**Calculated effective hole mass and minimum direct gap of crystals of four elements**

Below are 7 crystals of four elements with their effective hole mass and minimum direct gap, calculated with r2SCAN using GPAW. Relaxation of the structures was done separately, with PBE. The mean atomic mass is not a calculated result. It follows from the formula.

```
crystal     structure  hole mass (mₑ)  minimum direct gap (eV)  mean atomic mass (u)
Al2Ga3InP6         Pm           0.405                    1.848                 46.98
YScBN3           P3m1           0.414                    1.621                 31.12
TiPbSO2          P4mm           0.517                    1.696                 63.83
NbSi2BiO8       I-4m2           0.589                    1.231                 40.50
Mg2ZnCdO4        P4mm           0.721                    2.325                 36.30
Ga2InB3N6        P3m1           1.001                    0.885                 30.89
Lu2GaInO6       P-6m2           1.282                    2.619                 63.05
```

Knowing the effective hole mass of a crystal in this table says little about its minimum direct gap. Averaged over the 3 crystals that contain indium, the effective hole mass is 0.896 mₑ. For the others it is 0.560 mₑ.